Using LDA in GPAW, we calculated the effective electron mass, effective hole mass and minimum direct gap of 15 crystals that contain cadmium, which the table below summarizes. The crystal structures had been relaxed with r2SCAN before these calculations. Mean atomic masses are obtained from the formula and are not results of the calculations.

```
crystal	electron mass (mₑ)	hole mass (mₑ)	mean atomic mass (u)	minimum direct gap (eV)
CdPbS2 (P-4m2)	0.345	0.8	95.9	1.195
In2CdSe4 (P-42m)	0.105	0.7	94.0	0.751
ZnCd3Se4 (Pm)	0.044	0.1	89.8	0.382
Ga2CdSe4 (I-4)	0.126	0.3	81.1	1.273
Zn2CdSe3 (Cmc2_1)	0.070	0.2	80.0	0.805
CdSnS2 (P-4m2)	0.340	0.8	73.8	0.794
Ba2CdO3 (Pnma)	0.342	1.9	72.5	1.921
ZnCd5SeS5 (P2)	0.092	0.3	72.2	0.829
ZnCd2SeS2 (Imm2)	0.088	0.2	72.2	0.821
ZnCd3S4 (Pm)	0.113	0.3	66.4	0.978
MgCd4S5 (I-4)	0.138	0.3	63.4	1.249
Y2CdS4 (spinel)	0.210	0.5	59.8	0.901
Zn2CdS3 (Cmc2_1)	0.143	0.4	56.6	1.518
Cd4SiSnO8 (P2/m)	0.160	5.8	51.7	0.711
CdSi2SnO6 (C2/c)	1.695	1.3	38.3	3.041
```

Crystals with a larger effective electron mass tend to have a larger effective hole mass as well. The trend does not hold for CdPbS2 and Cd4SiSnO8. Although the effective electron mass of CdPbS2 is larger (0.345 mₑ compared with 0.160 mₑ), its effective hole mass is smaller, at 0.8 mₑ against 5.8 mₑ. Crystals that contain oxygen, 3 in number, have a mean effective hole mass of 3.0 mₑ, whereas the others have one of 0.4 mₑ.